This table holds volume per atom and formation energy for 18 crystals that contain tellurium, all calculated in GPAW at the PBEsol level.

| crystal | volume per atom (Å³) | formation energy (eV/atom) |
|---|---|---|
| Cu3TeSe (Pm) | 17.6 | -0.07 |
| Li3TaTe2Se2 (F-43m) | 32.5 | -0.78 |
| MgHgTeSe (Pmm2) | 30.6 | -0.58 |
| Ga3SbTe3Se3 (Cm) | 27.7 | -0.28 |
| ZnCu2GeTe4 (Ama2) | 26.5 | -0.15 |
| Sb2Te3 (I4_1md) | 33.3 | 0.11 |
| In2Te3 (I4_1md) | 40.1 | -0.23 |
| GaIn2Te3 (P-3m1) | 27.4 | -0.27 |
| AgAuTe4 (P2/c) | 26.8 | -0.07 |
| Cd4Te2SeS (P2/m) | 23.8 | -0.35 |
| Ga3Te4 (Fd-3m) | 28.1 | -0.17 |
| TeO2 (P4_32_12) | 14.4 | -1.11 |
| LiAuTe4 (P2/c) | 27.4 | -0.26 |
| Sr6TeCN2 (P4/mmm) | 25.3 | -0.38 |
| LiScTe2 (R3m) | 32.6 | -0.89 |
| Zn4Te3Se (Pm-3m) | 21.5 | -0.20 |
| Te5Se (P1) | 30.3 | 0.00 |
| Mg2Zn2Te3S (Cm) | 27.8 | -0.69 |

In this set, volume per atom does not follow formation energy in any clear way.